**Calculated elastic constant C44 and bulk modulus for crystals that contain nickel**

The elastic constant C44 and bulk modulus shown here were obtained from EAM calculations in LAMMPS for 12 crystals that contain nickel. The mean atomic mass was not calculated in the runs. It was worked out from the chemical formula.

```
crystal      structure  mean atomic mass (u)  C44 (GPa)  bulk modulus (GPa)
Fe3Ni4Pt        P4/mmm                 74.67        105              169.90
FeNi9            P-6m2                 58.41         50              151.83
Co3Ni2Pt      I4_1/amd                 81.54        100              189.36
FeNiPt            P3m1                103.21         45              170.03
Co2Ni2PdPt        P3m1                 89.46         51              173.82
NiPd3       Cu3Au type                 94.49         78              183.02
Ni2Cu5            R-3m                 62.16         49              148.03
Fe2CoNi2          I4mm                 57.60        111              148.34
Ni2PdPt         I4/mmm                104.72         90              199.73
Co2Ni3Cu3        P-4m2                 60.57        108              158.63
Co2NiCu         I4/mmm                 60.03        105              168.22
CoNi2Pd           P3m1                 70.68         45              152.06
```

Crystals with a higher bulk modulus tended to have a higher mean atomic mass as well. Co3Ni2Pt and FeNiPt went against this. With 189.36 GPa, Co3Ni2Pt had a higher bulk modulus than FeNiPt, which had 170.03 GPa. Even so, the mean atomic mass of Co3Ni2Pt, 81.54 u, was lower than that of FeNiPt, 103.21 u. Fe3Ni4Pt and FeNiPt had almost the same bulk modulus (169.90 GPa and 170.03 GPa), but their mean atomic mass differed clearly, at 74.67 u and 103.21 u.